For 13 point defects in crystals that contain silicon, the outward shift of the neighbours, maximum shift of a host atom and defect formation energy given below were calculated with MACE-MPA-0 in MACE.

```
crystal    crystal structure                                                                             defect  mean outward shift of neighbours (Å)  max. shift of a host atom (Å)  defect formation energy (eV)
ScTaSi2O8              I-4m2                                         Si vacancy (site 1 of 2), cell of 35 atoms                                 -0.28                          0.739                          11.8
MgSiO3                   R32                                O vacancy (next to 2 Mg and 2 Si), cell of 39 atoms                                  0.08                          0.158                           6.8
V6SiGe                  Pm-3                                                       Si vacancy, cell of 31 atoms                                 -0.02                          0.034                           4.6
Si7Ge                    R3m                                         Si vacancy (site 4 of 7), cell of 31 atoms                                 -0.23                          0.342                           2.6
OsSi                      R3  Si vacancy (4-fold site), +1% biaxial strain in the (111) plane, cell of 31 atoms                                  0.01                          0.153                           2.1
TiSi2                   Fddd                                                       Si vacancy, cell of 35 atoms                                 -0.01                          0.076                           2.1
CoNiPtSi3                R3m                   Si vacancy (next to 1 Co, 3 Ni, 3 Pt and 3 Si), cell of 23 atoms                                 -0.04                          0.212                           2.0
VSi3C4                  P3m1                                          C vacancy (site 2 of 4), cell of 31 atoms                                 -0.07                          0.269                           1.8
Si2Ge3Sn               I-4m2                                                       Sn vacancy, cell of 29 atoms                                 -0.49                          0.571                           0.9
Sc2ZnSiO6             P2_1/c                                                Si-on-Zn antisite, cell of 40 atoms                                 -0.25                          0.304                           0.3
SiGe2Sn                 P3m1                                  Sn-on-Ge antisite (site 1 of 6), cell of 36 atoms                                  0.12                          0.126                           0.1
Si2Ge                   C2/m                                                Si-on-Ge antisite, cell of 36 atoms                                 -0.04                          0.041                           0.0
FeCo2Si              Heusler                                                Fe-on-Co antisite, cell of 32 atoms                                 -0.01                          0.014                           0.0
```

Crystals with a larger outward shift of the neighbours tend to have a smaller maximum shift of a host atom. Compared with the Si vacancy in V6SiGe, the O vacancy in MgSiO3 has a larger outward shift of the neighbours (0.08 Å against -0.02 Å) but a larger maximum shift of a host atom (0.158 Å against 0.034 Å), contrary to the trend. The Sn-on-Ge antisite in SiGe2Sn has the largest outward shift of the neighbours in the table, at 0.12 Å, and the Sn vacancy in Si2Ge3Sn the smallest, at -0.49 Å.

The defects carry no charge, and their energies assume exchange of atoms with the pure elements.